The table below lists the density, minimum optical phonon frequency and elastic constant C12 of 11 crystals that contain cadmium, calculated with PBEsol in the unnamed plane-wave code.

```
crystal	structure	density (g/cm³)	min. optical phonon at Γ (cm⁻¹)	C12 (GPa)
CdCuAgSiS4	I-4	4.568	44.8	70.8
Zn2Cd3Te5	R3m	5.811	22.3	31.4
CdAg2GeTe4	I-42m	6.058	27.2	40.9
CdAg2SiSe4	I-42m	5.590	26.6	51.8
BaCd2Sb2	P-3m1	6.413	39.2	27.0
Li2CdAg	F-43m	5.770	124.9	47.1
SrZnCdAs2	P3m1	5.869	57.4	36.7
Cd4TeSe3	P3m1	5.713	24.0	41.7
Cd2SiSnP4	I-4	4.489	59.6	55.9
Mg2ZnCdS4	P3m1	3.310	38.4	50.4
MgCd4Te5	R3m	5.431	20.4	31.4
```

Elastic constant C12 and density tend to move in opposite directions here, with some exceptions. Against the tendency, Li2CdAg shows a higher elastic constant C12 than MgCd4Te5 (47.1 GPa vs. 31.4 GPa), while its density is higher (5.770 g/cm³ vs. 5.431 g/cm³). Comparing CdCuAgSiS4 with Mg2ZnCdS4 gives another exception. The elastic constant C12 is higher for CdCuAgSiS4 (70.8 GPa, compared with 50.4 GPa for Mg2ZnCdS4), yet the density of CdCuAgSiS4 is higher (4.568 g/cm³, compared with 3.310 g/cm³ for Mg2ZnCdS4). Of the crystals in the table, 3 contain silicon. Their mean elastic constant C12 is 59.5 GPa, compared with 38.3 GPa for the remainder.